**Table of volume per atom, formation energy and density for crystals of space group I4mm**

Calculations with MACE-MPA-0 in MACE 0.3.16 were carried out for 6 crystals of space group I4mm, and the resulting volume per atom, formation energy and density are tabulated below.

<table>
<tr><th>crystal</th><th>volume per atom (Å³)</th><th>formation energy (eV/atom)</th><th>density (g/cm³)</th></tr>
<tr><td>YSc3GaN5</td><td>12.0</td><td>-1.44</td><td>5.0</td></tr>
<tr><td>Sr4BiSb4P3</td><td>31.4</td><td>-0.62</td><td>5.0</td></tr>
<tr><td>LaInRh2Bi</td><td>23.5</td><td>-0.49</td><td>9.5</td></tr>
<tr><td>NbW4Si9Ge</td><td>13.9</td><td>-0.34</td><td>9.2</td></tr>
<tr><td>VW4Si9Ge</td><td>13.6</td><td>-0.33</td><td>9.1</td></tr>
<tr><td>TaW4Si9Ge</td><td>13.8</td><td>-0.32</td><td>9.9</td></tr>
</table>

A formation energy of -0.32 eV/atom is calculated for TaW4Si9Ge, the highest value in the table. The lowest, -1.44 eV/atom, belongs to YSc3GaN5. Where the density is higher, the formation energy is usually higher too. LaInRh2Bi does not follow this tendency. Compared with VW4Si9Ge, it has the higher density (9.5 g/cm³ against 9.1 g/cm³), but the lower formation energy (-0.49 eV/atom against -0.33 eV/atom). For VW4Si9Ge -0.33 eV/atom, NbW4Si9Ge -0.34 eV/atom, TaW4Si9Ge -0.32 eV/atom, differing only in one element taken down a group, no consistent direction of the formation energy is found. The 3 crystals that contain germanium have a mean formation energy of -0.33 eV/atom, the others one of -0.85 eV/atom.